The following 15 crystals that contain gallium were calculated with HSE06 in the unnamed plane-wave code, and the table gives their band gaps. The calculations were performed on structures previously relaxed with r2SCAN. The column of mean atomic mass is included for reference and is determined by composition alone.

| crystal | structure | band gap (eV) | mean atomic mass (u) |
|---|---|---|---|
| SrZn3Ga | I4mm | 0.00 | 70.7 |
| Ga2Co3GeSn | C2/c | 0.00 | 72.5 |
| Ga2Cu3Ag | P3m1 | 0.00 | 73.0 |
| GaCo | CsCl type | 0.00 | 64.3 |
| HfGaNi | P-62m | 0.00 | 102.3 |
| Ga2Co3Sn2 | Immm | 0.00 | 79.1 |
| Ga2CoNi | P4mm | 0.00 | 64.3 |
| Ga4In3As7 | R3m | 0.54 | 82.0 |
| Ga3In2As2P3 | R3m | 0.97 | 68.2 |
| Ga2BP3 | Cmc2_1 | 1.87 | 40.5 |
| AlGa3InP5 | R3m | 1.92 | 50.6 |
| NbGaCl6 | R-3 | 1.93 | 46.9 |
| AlGa4As2P3 | R3m | 1.97 | 54.9 |
| Al2Ga2InN5 | Imm2 | 2.70 | 37.8 |
| LaGa2BiO6 | I-42m | 3.59 | 58.3 |

A higher mean atomic mass mostly goes with a smaller band gap in this set. Ga4In3As7 and SrZn3Ga do not follow this tendency. Ga4In3As7 has the higher mean atomic mass (82.0 u against 70.7 u), but its band gap (0.54 eV) is larger than that of SrZn3Ga (0.00 eV). Splitting the table by whether the crystals contain aluminium gives mean band gaps of 2.20 eV for those 3 crystals and 0.74 eV for the others.